Change in volume per atom and distance to the site's neighbours for a set of ruthenium-doped crystals

For 10 ruthenium-doped crystals, the change in volume per atom and distance to the site's neighbours below were calculated with r2SCAN in the unnamed code.

| crystal | crystal structure | defect | change in volume (%) | mean distance to neighbours (Å) |
|---|---|---|---|---|
| Co3NiSi8 | Cmmm | Ru-doped, cell of 24 atoms | 2.45 | 2.40 |
| ZnO | zinc blende | Ru-doped, cell of 32 atoms | 1.92 | 2.11 |
| GaN | zinc blende | Ru-doped, cell of 32 atoms | 1.11 | 2.02 |
| LiTaO3 | R3c | Ru-doped, cell of 40 atoms | 0.44 | 2.13 |
| Os | hcp | Ru-doped, cell of 36 atoms | -0.10 | 2.71 |
| IrO2 | P4_2/mnm | Ru-doped, cell of 24 atoms | -0.27 | 1.97 |
| WO3 | P4/ncc | Ru-doped, cell of 32 atoms | -0.72 | 1.85 |
| Ag | fcc | Ru-doped, cell of 27 atoms | -0.86 | 2.87 |
| CuSbS2 | Pnma | Ru-doped, cell of 32 atoms | -0.96 | 2.36 |
| CdTe | zinc blende | Ru-doped, cell of 32 atoms | -1.60 | 2.63 |

At 2.87 Å, the distance to the site's neighbours of Ru-doped Ag is the largest. At 1.85 Å, that of Ru-doped WO3 is the smallest. Sorting by distance to the site's neighbours does not sort the crystals by change in volume per atom in any clear way. Split the table: 4 crystals contain oxygen, with a mean distance to the site's neighbours of 2.02 Å. The others average 2.50 Å.